## Results for lead-doped crystals: substitution energy, distance to the site's neighbours and change in volume per atom

Listed are 11 lead-doped crystals with their substitution energy, distance to the site's neighbours and change in volume per atom, as calculated by SevenNet-0 in SevenNet.

```
crystal  crystal structure                                                               defect  substitution energy (eV)  mean distance to neighbours (Å)  change in volume (%)
In                     bcc                                           Pb-doped, cell of 32 atoms                    −0.017                            3.379                 0.432
TiNbInC              P-6m2                                           Pb-doped, cell of 32 atoms                     0.676                            3.125                 0.640
GaW3                 Pm-3n                                           Pb-doped, cell of 32 atoms                     2.589                            2.886                 1.506
Sc2PCl3             P4/mmm                                           Pb-doped, cell of 24 atoms                     4.237                            2.754                 4.538
Al2GaP3               P3m1                                           Pb-doped, cell of 24 atoms                     2.440                            2.644                 3.822
Sc2InN3              P-3m1   Pb-doped, +3% biaxial strain in the (0001) plane, cell of 24 atoms                     1.897                            2.439                 1.623
ScInN2                R-3m   Pb-doped, −2% biaxial strain in the (0001) plane, cell of 28 atoms                     2.119                            2.434                 1.170
TiAlO3                 R-3                                           Pb-doped, cell of 40 atoms                     4.802                            2.406                 3.118
AlInO3                 R32                                           Pb-doped, cell of 40 atoms                     2.372                            2.300                 1.239
Al2O3                 R-3c                                           Pb-doped, cell of 40 atoms                     7.805                            2.205                 4.123
GaAlN2                C222  Pb-doped, −0.5% biaxial strain in the (110) plane, cell of 32 atoms                     5.792                            2.192                 2.670
```

A general tendency is seen: as the substitution energy becomes higher, the change in volume per atom mostly becomes larger too. One departure from this is found for Pb-doped AlInO3 compared with Pb-doped Sc2InN3. The substitution energy is higher for Pb-doped AlInO3 (2.372 eV against 1.897 eV), but the change in volume per atom is smaller (1.239 % against 1.623 %). The change in volume per atom is largest for Pb-doped Sc2PCl3, with 4.538 %, and smallest for Pb-doped In, with 0.432 %.